**Calculated outward shift of the neighbours and maximum shift of a host atom of niobium vacancies**

This table collects the calculated outward shift of the neighbours and maximum shift of a host atom of 19 niobium vacancies. VASP serves for all calculations, which use r2SCAN.

| crystal | crystal structure | defect | mean outward shift of neighbours (Å) | max. shift of a host atom (Å) |
|---|---|---|---|---|
| TiNbB4 | P6/mmm | Nb vacancy, cell of 23 atoms | −0.038 | 0.04 |
| TaNb3N4 | Cm | Nb vacancy (site 2 of 3), cell of 23 atoms | 0.134 | 0.16 |
| Nb6AlGa | Pm-3 | Nb vacancy, cell of 31 atoms | 0.011 | 0.23 |
| HfNbO4 | P-42_1m | Nb vacancy, cell of 23 atoms | 0.179 | 0.31 |
| Ti4Nb3Al9 | P4/mmm | Nb vacancy (site 1 of 2), cell of 31 atoms | −0.018 | 0.05 |
| Nb3Sn | Pm-3n | Nb vacancy, cell of 31 atoms | 0.021 | 0.06 |
| ZrNbCN | P3m1 | Nb vacancy, cell of 35 atoms | 0.111 | 0.15 |
| TaNbC2 | P-6m2 | Nb vacancy, cell of 31 atoms | 0.045 | 0.11 |
| HfNb2O6 | P4_2/mnm | Nb vacancy, cell of 35 atoms | 0.136 | 0.29 |
| ZrTiNbN3 | I4mm | Nb vacancy, cell of 29 atoms | 0.052 | 0.15 |
| Nb2PdS6 | – | Nb vacancy, sheet, cell of 26 atoms | 0.040 | 1.60 |
| Nb7MoN8 | Pmm2 | Nb vacancy (site 5 of 5), cell of 31 atoms | 0.044 | 0.07 |
| YNbO4 | P2_1 | Nb vacancy, cell of 23 atoms | 0.466 | 1.61 |
| Nb3Pt | Pm-3n | Nb vacancy, cell of 31 atoms | −0.029 | 0.10 |
| Nb3Al | Pm-3n | Nb vacancy, cell of 31 atoms | 0.021 | 0.16 |
| Nb3Sb | Pm-3n | Nb vacancy, cell of 31 atoms | 0.005 | 0.05 |
| NbAlRu2 | Heusler | Nb vacancy, cell of 31 atoms | −0.006 | 0.04 |
| Ta2NbC3 | P-6m2 | Nb vacancy, cell of 35 atoms | 0.062 | 0.11 |
| NbP | I4_1md | Nb vacancy, cell of 35 atoms | −0.006 | 0.06 |

Although the maximum shift of a host atom of the Nb vacancy in Nb2PdS6 (1.60 Å) is close to that of the Nb vacancy in YNbO4 (1.61 Å), their outward shift of the neighbours differs clearly, at 0.040 Å and 0.466 Å. The maximum shift of a host atom and the outward shift of the neighbours follow a common trend: where the maximum shift of a host atom is larger, the outward shift of the neighbours is usually larger too. Compared with the Nb vacancy in Ta2NbC3, the Nb vacancy in Nb6AlGa has a larger maximum shift of a host atom (0.23 Å against 0.11 Å), yet a smaller outward shift of the neighbours (0.011 Å against 0.062 Å), contrary to the trend. We find a further counterexample in the Nb vacancy in Nb2PdS6 and the Nb vacancy in ZrNbCN. With 1.60 Å, the Nb vacancy in Nb2PdS6 has the larger maximum shift of a host atom, while the Nb vacancy in ZrNbCN reaches 0.15 Å. The outward shift of the neighbours of the Nb vacancy in Nb2PdS6, however, is smaller, at 0.040 Å compared with 0.111 Å for the Nb vacancy in ZrNbCN. Averaged over the 3 crystals that contain oxygen, the maximum shift of a host atom is 0.74 Å. The other crystals give a mean of 0.20 Å.